# Crystals of space group R-3 that contain oxygen: minimum direct gaps

Below you'll find the minimum direct gaps of 6 crystals of space group R-3 that contain oxygen. Everything was calculated in GPAW at the PBE0@PBE level. All structures had already been relaxed with LDA before these calculations. Just to be clear, the mean atomic mass comes from the formula, not from the calculations.

| crystal | minimum direct gap (eV) | mean atomic mass (u) |
|---|---|---|
| CdSnO3 | 3.6 | 55.8 |
| Ba6Na2BiSbO12 | 4.8 | 63.3 |
| Ba6Na2TaBiO12 | 4.7 | 66.0 |
| Ba6Na2BiAsO12 | 4.5 | 61.2 |
| ZnSnO3 | 4.3 | 46.4 |
| MgSnO3 | 5.5 | 38.2 |

There's no obvious trend connecting minimum direct gap with mean atomic mass in these data.